**Calculated ionisation energy, electron affinity and minimum direct gap for films with (010) faces**

Listed here are 13 films with (010) faces together with their ionisation energy, electron affinity and minimum direct gap, which were obtained from PBE0@PBE calculations in GPAW 26.7.0. All crystal structures were relaxed beforehand with LDA.

| crystal | crystal structure | film | ionisation energy (eV) | electron affinity (eV) | minimum direct gap (eV) |
|---|---|---|---|---|---|
| SnSiO4(010) | Cmmm | 9.6 Å | 8.642 | 4.61 | 4.120 |
| GeSe2(010) | Fdd2 | 21.3 Å | 6.739 | 3.66 | 3.083 |
| Ga2S3(010) | Cc | 9.5 Å | 7.201 | 3.40 | 3.798 |
| YTaO4(010) | P2/c | 16.1 Å | 9.219 | 2.32 | 7.043 |
| ZrHfO4(010) | Pmmn | 7.1 Å | 7.265 | 1.13 | 6.207 |
| Al3Sb2As(010) | Imm2 | 12.7 Å | 5.578 | 3.77 | 2.259 |
| Ga3AlAs4(010) | Cm | 5.9 Å | 6.095 | 3.95 | 2.171 |
| MgZn2S3(010) | Cc | 17.2 Å | 7.232 | 2.58 | 4.650 |
| SrLiSb(010) | Pnma | 4.7 Å | 3.920 | 1.98 | 1.936 |
| Al3GaSbAs3(010) | Cm | 8.1 Å | 5.821 | 3.62 | 2.595 |
| ZrO2(010) | P2_1/c | 7.8 Å | 5.130 | 0.94 | 4.186 |
| Ta2O5(010) | Cmmm | 6.5 Å | 7.188 | 2.69 | 5.507 |
| Si2GeN4(010) | P2_1/m | 4.4 Å | 7.109 | 4.42 | 2.774 |

Among these crystals, YTaO4(010) has the largest minimum direct gap, 7.043 eV, and SrLiSb(010) the smallest minimum direct gap, 1.936 eV. Crystals with a larger minimum direct gap tend to have a higher ionisation energy as well. An exception is ZrO2(010): its minimum direct gap (4.186 eV) is larger than that of Si2GeN4(010) (2.774 eV), yet its ionisation energy, 5.130 eV, is lower than that of Si2GeN4(010) (7.109 eV). The tendency is also broken by Ta2O5(010) and SnSiO4(010), since Ta2O5(010), despite its larger minimum direct gap (5.507 eV, compared with 4.120 eV for SnSiO4(010)), has an ionisation energy of 7.188 eV, which is lower than the 8.642 eV of SnSiO4(010). Splitting the table into the 5 crystals that contain oxygen and the rest gives mean values of minimum direct gap of 5.413 eV and 2.908 eV, respectively.